## Films that contain lead: ionisation energy, electron affinity and minimum direct gap

Table lists 12 films that contain lead with ionisation energy, electron affinity and minimum direct gap, calculated with r2SCAN in GPAW.

<table>
<tr><th>crystal</th><th>crystal structure</th><th>film</th><th>ionisation energy (eV)</th><th>electron affinity (eV)</th><th>minimum direct gap (eV)</th></tr>
<tr><td>Pb4Te2SeS(010)</td><td>C2/m</td><td>11.0 Å</td><td>4.62</td><td>4.167</td><td>0.594</td></tr>
<tr><td>PbSe(001)</td><td>rock salt</td><td>15.4 Å</td><td>4.58</td><td>3.609</td><td>0.989</td></tr>
<tr><td>Mg3SnPb2Se6(010)</td><td>C2/m</td><td>12.4 Å</td><td>4.42</td><td>3.273</td><td>1.149</td></tr>
<tr><td>SnPb2Se3(11-20)</td><td>P-3m1</td><td>8.6 Å</td><td>4.55</td><td>3.494</td><td>1.219</td></tr>
<tr><td>Cd2Pb3Se5(010)</td><td>C2/m</td><td>12.0 Å</td><td>4.80</td><td>3.556</td><td>1.329</td></tr>
<tr><td>Pb2SeS(100)</td><td>P4/nmm</td><td>8.5 Å</td><td>4.71</td><td>3.301</td><td>1.463</td></tr>
<tr><td>SnPbTeSe(11-20)</td><td>R3m</td><td>4.4 Å</td><td>4.80</td><td>3.450</td><td>1.498</td></tr>
<tr><td>Pb2TeS(11-20)</td><td>R-3m</td><td>8.7 Å</td><td>4.83</td><td>3.424</td><td>1.527</td></tr>
<tr><td>CdPbSe2(10-10)</td><td>P6_3mc</td><td>11.0 Å</td><td>5.53</td><td>3.849</td><td>1.700</td></tr>
<tr><td>CdPb2S3(100)</td><td>Immm</td><td>8.0 Å</td><td>4.83</td><td>3.195</td><td>2.039</td></tr>
<tr><td>PbSO3(010)</td><td>P2_1/m</td><td>10.6 Å</td><td>6.29</td><td>2.859</td><td>3.432</td></tr>
<tr><td>PbF2(001)</td><td>Pnma</td><td>7.6 Å</td><td>6.69</td><td>1.750</td><td>5.083</td></tr>
</table>

Crystals with a larger minimum direct gap mostly have a smaller electron affinity. CdPbSe2(10-10) vs Mg3SnPb2Se6(010): the minimum direct gap of CdPbSe2(10-10) is larger (1.700 eV vs 1.149 eV), its electron affinity larger (3.849 eV vs 3.273 eV). Contrary to the trend. Of all entries, Pb4Te2SeS(010) has the largest electron affinity and PbF2(001) the smallest (4.167 eV and 1.750 eV).